# Band gap, Poisson's ratio and shear modulus of crystals that contain scandium

Calculations with AM05 in SIESTA 5.4.2 give the band gap, Poisson's ratio and shear modulus shown here. The set holds 10 crystals that contain scandium. One column is different. The mean atomic mass comes from the formula, not from the calculations.

| crystal | band gap (eV) | Poisson's ratio | mean atomic mass (u) | shear modulus (GPa) |
|---|---|---|---|---|
| ScSb (P6_3/mmc) | 0.0 | 0.3990 | 83.4 | 11 |
| ScIn2Cu3O6 (C2/m) | 1.1 | 0.3801 | 46.8 | 33 |
| ScAg (CsCl type) | 0.0 | 0.3300 | 76.4 | 36 |
| ScN (P6_3/mmc) | 0.3 | 0.3126 | 29.5 | 73 |
| KMgScN2 (P-4m2) | 1.6 | 0.3034 | 27.3 | 23 |
| Sc2GaInO6 (R-3) | 3.2 | 0.2956 | 37.0 | 65 |
| ScGaN2 (R-3m) | 1.4 | 0.2749 | 35.7 | 113 |
| Ba2ScTaO6 (P4/mmm) | 1.0 | 0.2310 | 59.7 | 104 |
| ScAlN2 (R-3m) | 0.7 | 0.2062 | 25.0 | 166 |
| ScN (rock salt) | 0.0 | 0.1848 | 29.5 | 166 |

Poisson's ratio and shear modulus tend to move in opposite directions. Where the Poisson's ratio is higher, the shear modulus is mostly lower. ScAg goes against this. Its Poisson's ratio is higher than that of KMgScN2, 0.3300 against 0.3034. Yet its shear modulus is higher: 36 GPa against 23 GPa.

Keep in mind that AM05 band gaps usually come out smaller than measured band gaps.